For 14 crystals of space group P6/mmm, the density, density of states near the Fermi level and mean nearest-neighbour distance were calculated with MS2 using VASP, and the results are collected in the table. The column for mean atomic mass was filled in from the formulas, not from the calculations.

```
crystal  mean atomic mass (u)  density (g/cm³)  DOS within 0.2 eV of the Fermi level (states/eV per atom)  mean nearest-neighbour distance (Å)
MgB2                     15.3            2.684                                                        0.2                                 2.01
TiB2                     23.2            4.535                                                        0.1                                 1.95
NbB2                     38.2            6.924                                                        0.3                                 2.00
YSi2                     48.4            4.279                                                        0.6                                 2.57
TaB2                     67.5           12.393                                                        0.3                                 1.99
WB2                      68.5           13.014                                                        0.5                                 1.95
YGa2                     76.1            6.186                                                        0.4                                 2.66
NbGa2                    77.5            8.180                                                        0.5                                 2.63
SrAg5                   104.5            8.177                                                        0.4                                 2.89
CaHg2                   147.1            9.761                                                        0.5                                 3.01
YHg2                    163.4           11.578                                                        0.6                                 2.96
SrAu5                   178.7           14.353                                                        0.3                                 2.87
LaHg2                   180.0           11.656                                                        0.7                                 3.05
Hg                      200.6           13.864                                                        0.2                                 3.03
```

Crystals with a larger mean nearest-neighbour distance mostly had a higher mean atomic mass as well. Against this tendency, MgB2 had a larger mean nearest-neighbour distance than WB2 (2.01 Å against 1.95 Å) but a mean atomic mass that was lower (15.3 u against 68.5 u). With a mean nearest-neighbour distance of 2.89 Å for SrAg5 and 2.87 Å for SrAu5, the two crystals were close in mean nearest-neighbour distance, yet their mean atomic mass came out clearly apart, at 104.5 u and 178.7 u.